### Table of mean nearest-neighbour distance and lattice parameter c: crystals with the wurtzite structure

For this sheet I ran SevenNet-0 calculations in SevenNet on 13 crystals with the wurtzite structure. The table gives the resulting mean nearest-neighbour distance and lattice parameter c.

| crystal | mean nearest-neighbour distance (Å) | c (Å) |
|---|---|---|
| ZnO | 2.003 | 5.2995 |
| BP | 1.961 | 5.3159 |
| MnO | 2.089 | 5.4083 |
| NbN | 1.971 | 6.1416 |
| ZnS | 2.361 | 6.3140 |
| GaP | 2.382 | 6.3706 |
| MnS | 2.446 | 6.5286 |
| CuBr | 2.455 | 6.6485 |
| ZnSe | 2.487 | 6.6640 |
| SiSn | 2.619 | 7.0060 |
| ZnTe | 2.677 | 7.1581 |
| SiPb | 2.735 | 7.2501 |
| MgTe | 2.821 | 7.5682 |

The mean nearest-neighbour distance is largest for MgTe, with 2.821 Å, and smallest for BP, with 1.961 Å. In most cases, the crystal with the larger lattice parameter c also has the larger mean nearest-neighbour distance. I note an exception in BP and ZnO: BP has the larger lattice parameter c (5.3159 Å, against 5.2995 Å for ZnO), while its mean nearest-neighbour distance of 1.961 Å is smaller than the 2.003 Å of ZnO. Down the group, the mean nearest-neighbour distance grows at every step: ZnO 2.003 Å, ZnS 2.361 Å, ZnSe 2.487 Å, ZnTe 2.677 Å.